Computed maximum gap near the Fermi level and maximum shift of a host atom in point defects in crystals that contain zinc

All maximum gap near the Fermi level and maximum shift of a host atom values in the following table come from r2SCAN+rVV10 calculations in the unnamed plane-wave code. The table covers 16 point defects in crystals that contain zinc.

| crystal | crystal structure | defect | max. gap near the Fermi level (eV) | max. shift of a host atom (Å) |
|---|---|---|---|---|
| ScZn3AlO6 | R3m | O vacancy (site 2 of 6), cell of 32 atoms | 2.986 | 0.3 |
| ZnAlGaSe4 | I-4 | Ga-on-Al antisite, cell of 35 atoms | 2.446 | 0.0 |
| MgZn2O3 | Cm | O vacancy (site 2 of 6), cell of 35 atoms | 2.306 | 0.2 |
| MgZn2Te3 | Imm2 | Te vacancy (next to 2 Mg and 2 Zn), cell of 29 atoms | 1.987 | 0.9 |
| ZnO | P4_2/mnm | O vacancy, +3% biaxial strain in the (001) plane, cell of 31 atoms | 1.907 | 0.2 |
| Zn2SeS | P3m1 | S vacancy (site 1 of 2), cell of 31 atoms | 1.862 | 0.7 |
| Mg2ZnCdO4 | P4/mmm | O vacancy (next to 2 Cd and 4 Mg), cell of 31 atoms | 1.759 | 0.6 |
| Zn3Te2Se | I-4m2 | Te-on-Se antisite, cell of 30 atoms | 1.710 | 0.1 |
| Zn2SiO4 | I-42d | Si vacancy, cell of 27 atoms | 1.649 | 0.4 |
| Zn4SeS3 | P3m1 | S vacancy (site 3 of 3), cell of 31 atoms | 1.437 | 0.7 |
| ZnCdSeS | Pmm2 | Zn-on-Cd antisite, +0.75% biaxial strain in the (100) plane, cell of 32 atoms | 1.407 | 0.2 |
| MgZn2Cd2Te5 | R3m | Te vacancy (next to 1 Mg and 3 Zn), cell of 29 atoms | 1.372 | 1.0 |
| ScZn3GaO6 | R3m | O vacancy (site 3 of 6), cell of 32 atoms | 1.222 | 0.3 |
| Zn3Hg2Se5 | R3m | Se-on-Hg antisite (site 2 of 2), cell of 30 atoms | 0.887 | 1.3 |
| MgZn3Cd2O6 | Cm | Cd-on-Zn antisite (site 1 of 3), cell of 36 atoms | 0.825 | 0.2 |
| ZnHgSeS | P3m1 | Hg vacancy (next to 3 S and 1 Se), cell of 31 atoms | 0.800 | 0.3 |

The maximum shift of a host atom ranges from 0.0 Å for the Ga-on-Al antisite in ZnAlGaSe4 up to 1.3 Å for the Se-on-Hg antisite in Zn3Hg2Se5. In this table, maximum gap near the Fermi level and maximum shift of a host atom are not related in any clear way.